# Calculated Debye temperature, density of states near the Fermi level and elastic constant C33 of crystals of three elements

In this example we look at 8 crystals of three elements. For each of them the table gives the Debye temperature, density of states near the Fermi level and elastic constant C33, all calculated with LDA using VASP 6.6.1.

```
crystal,elastic Debye temperature (K),DOS within 0.2 eV of the Fermi level (states/eV per atom),C33 (GPa)
LiAuSn2 (P-3m1),174,0.349,68
Si2Pb3C (I-4m2),212,0.227,86
InTlSe2 (I4/mcm),167,0.289,86
TiWO4 (I-4m2),586,0.290,270
NbSiC2 (P6_3mc),633,0.409,350
Al2CoIr (P4/mmm),505,0.353,372
Sc2VN3 (P-3m1),949,0.268,536
WMo3N4 (P-6m2),715,0.350,834
```

There is a clear trend between the elastic constant C33 and the Debye temperature. On the whole, the crystals with a higher elastic constant C33 also show a higher Debye temperature. Not every pair follows the trend, however. InTlSe2 has a higher elastic constant C33 than LiAuSn2, with 86 GPa compared with 68 GPa, but its Debye temperature of 167 K is lower than the 174 K of LiAuSn2. Of all the crystals listed, WMo3N4 has the highest elastic constant C33 (834 GPa) and LiAuSn2 the lowest (68 GPa).